Crystals with the bcc structure: calculated elastic constant C44, lattice parameter a and Debye temperature

Calculations with LDA in Quantum ESPRESSO have given us the elastic constant C44, lattice parameter a and Debye temperature of 6 crystals with the bcc structure, which are set out in the table below.

```
crystal  C44 (GPa)  a (Å)  elastic Debye temperature (K)
Cr           105.9  2.790                          626.0
W            151.3  3.132                          379.8
V              9.5  2.927                          284.3
Ta            75.4  3.252                          262.7
Nb             7.0  3.246                          190.3
Tl            14.3  3.787                           90.4
```

There is a general tendency for the Debye temperature to be lower where the lattice parameter a is larger, even if not every crystal follows it. This tendency does not hold everywhere. W has a larger lattice parameter a than V (3.132 Å against 2.927 Å), yet its Debye temperature of 379.8 K is higher than the 284.3 K of V.